Below are 8 point defects in crystals that contain oxygen, each with its maximum gap near the Fermi level and distance to the site's neighbours as calculated with SOGGA in VASP.

```
crystal    crystal structure                      defect  max. gap near the Fermi level (eV)  mean distance to neighbours (Å)
AlCuO2              P6_3/mmc                      25% Pb                               0.381                             2.31
Bi2SeO2               I4/mmm  Au-doped, cell of 25 atoms                               0.521                             2.54
Ba2SnO4               I4/mmm  Bi-doped, cell of 35 atoms                               1.764                             2.19
SrTiO3                I4/mcm   C-doped, cell of 40 atoms                               0.660                             2.05
Zn4GeSnO8              F-43m  Al-doped, cell of 28 atoms                               0.698                             1.94
MgO2                    Pa-3   B-doped, cell of 48 atoms                               2.113                             1.27
HfNb3O6                  R-3  Zr-doped, cell of 40 atoms                               0.962                             2.10
MgMoO4                  P2/c  Ta-doped, cell of 24 atoms                               2.594                             1.92
```

Crystals with a larger maximum gap near the Fermi level mostly have a smaller distance to the site's neighbours. Bi-doped Ba2SnO4 and C-doped SrTiO3 go against this. Bi-doped Ba2SnO4 has the larger maximum gap near the Fermi level, 1.764 eV to 0.660 eV, while its distance to the site's neighbours of 2.19 Å is larger than the 2.05 Å of C-doped SrTiO3.